Computed degree of spin polarisation near the Fermi level, density of states near the Fermi level, formation energy and maximum atomic spin moment across crystals of space group Fm-3m

In this experiment the degree of spin polarisation near the Fermi level, density of states near the Fermi level, formation energy and maximum atomic spin moment of 17 crystals of space group Fm-3m were computed with PBEsol, and VASP was used for all runs. The table collects the results.

```json
[
  {"crystal": "Sr2CuSbO6", "degree of spin polarisation (%)": 11, "DOS within 0.2 eV of the Fermi level (states/eV per atom)": 0.333, "formation energy (eV/atom)": -1.91, "max. spin moment of an atom (μB)": 0.1},
  {"crystal": "SrHfRu2O6", "degree of spin polarisation (%)": 50, "DOS within 0.2 eV of the Fermi level (states/eV per atom)": 0.730, "formation energy (eV/atom)": -1.45, "max. spin moment of an atom (μB)": 0.5},
  {"crystal": "Sr2CuWO6", "degree of spin polarisation (%)": 91, "DOS within 0.2 eV of the Fermi level (states/eV per atom)": 0.194, "formation energy (eV/atom)": -2.33, "max. spin moment of an atom (μB)": 0.6},
  {"crystal": "K2AgRuF6", "degree of spin polarisation (%)": 100, "DOS within 0.2 eV of the Fermi level (states/eV per atom)": 0.761, "formation energy (eV/atom)": -1.94, "max. spin moment of an atom (μB)": 0.8},
  {"crystal": "Sc2AlFeO6", "degree of spin polarisation (%)": 96, "DOS within 0.2 eV of the Fermi level (states/eV per atom)": 0.327, "formation energy (eV/atom)": -2.47, "max. spin moment of an atom (μB)": 0.9},
  {"crystal": "SrCaRu2O6", "degree of spin polarisation (%)": 9, "DOS within 0.2 eV of the Fermi level (states/eV per atom)": 0.500, "formation energy (eV/atom)": -1.84, "max. spin moment of an atom (μB)": 1.1},
  {"crystal": "SrRu2PbO6", "degree of spin polarisation (%)": 15, "DOS within 0.2 eV of the Fermi level (states/eV per atom)": 0.509, "formation energy (eV/atom)": -1.45, "max. spin moment of an atom (μB)": 1.1},
  {"crystal": "Sr2CdOsO6", "degree of spin polarisation (%)": 94, "DOS within 0.2 eV of the Fermi level (states/eV per atom)": 0.397, "formation energy (eV/atom)": -1.84, "max. spin moment of an atom (μB)": 1.3},
  {"crystal": "FeRu7", "degree of spin polarisation (%)": 17, "DOS within 0.2 eV of the Fermi level (states/eV per atom)": 1.067, "formation energy (eV/atom)": 0.14, "max. spin moment of an atom (μB)": 1.6},
  {"crystal": "NaTiTa2O6", "degree of spin polarisation (%)": 61, "DOS within 0.2 eV of the Fermi level (states/eV per atom)": 0.404, "formation energy (eV/atom)": -2.36, "max. spin moment of an atom (μB)": 1.8},
  {"crystal": "KVTl2F6", "degree of spin polarisation (%)": 100, "DOS within 0.2 eV of the Fermi level (states/eV per atom)": 0.744, "formation energy (eV/atom)": -2.41, "max. spin moment of an atom (μB)": 1.8},
  {"crystal": "FeCoPb2O6", "degree of spin polarisation (%)": 14, "DOS within 0.2 eV of the Fermi level (states/eV per atom)": 0.584, "formation energy (eV/atom)": -1.09, "max. spin moment of an atom (μB)": 2.7},
  {"crystal": "FeIr7", "degree of spin polarisation (%)": 26, "DOS within 0.2 eV of the Fermi level (states/eV per atom)": 1.081, "formation energy (eV/atom)": -0.01, "max. spin moment of an atom (μB)": 2.7},
  {"crystal": "FeAu7", "degree of spin polarisation (%)": 68, "DOS within 0.2 eV of the Fermi level (states/eV per atom)": 1.002, "formation energy (eV/atom)": 0.12, "max. spin moment of an atom (μB)": 3.0},
  {"crystal": "Sr2FeSO6", "degree of spin polarisation (%)": 97, "DOS within 0.2 eV of the Fermi level (states/eV per atom)": 0.438, "formation energy (eV/atom)": -1.89, "max. spin moment of an atom (μB)": 3.5},
  {"crystal": "K2MnAuF6", "degree of spin polarisation (%)": 100, "DOS within 0.2 eV of the Fermi level (states/eV per atom)": 0.139, "formation energy (eV/atom)": -2.14, "max. spin moment of an atom (μB)": 3.7},
  {"crystal": "DyTl2CuCl6", "degree of spin polarisation (%)": 100, "DOS within 0.2 eV of the Fermi level (states/eV per atom)": 0.756, "formation energy (eV/atom)": -1.36, "max. spin moment of an atom (μB)": 4.7}
]
```

The highest density of states near the Fermi level in this set belongs to FeIr7 (1.081 states/eV per atom) and the lowest to K2MnAuF6 (0.139 states/eV per atom). The density of states near the Fermi level and the formation energy move mostly in the same direction: a higher density of states near the Fermi level usually goes with a higher formation energy. KVTl2F6 and Sr2CdOsO6 go against this tendency: KVTl2F6 has the higher density of states near the Fermi level (0.744 states/eV per atom against 0.397 states/eV per atom), yet its formation energy is lower, -2.41 eV/atom against -1.84 eV/atom. The comparison of K2AgRuF6 with SrRu2PbO6 shows yet another exception of the same kind. With 0.761 states/eV per atom, K2AgRuF6 has the higher density of states near the Fermi level (against 0.509 states/eV per atom for SrRu2PbO6), and still its formation energy, -1.94 eV/atom, is lower than the -1.45 eV/atom obtained for SrRu2PbO6.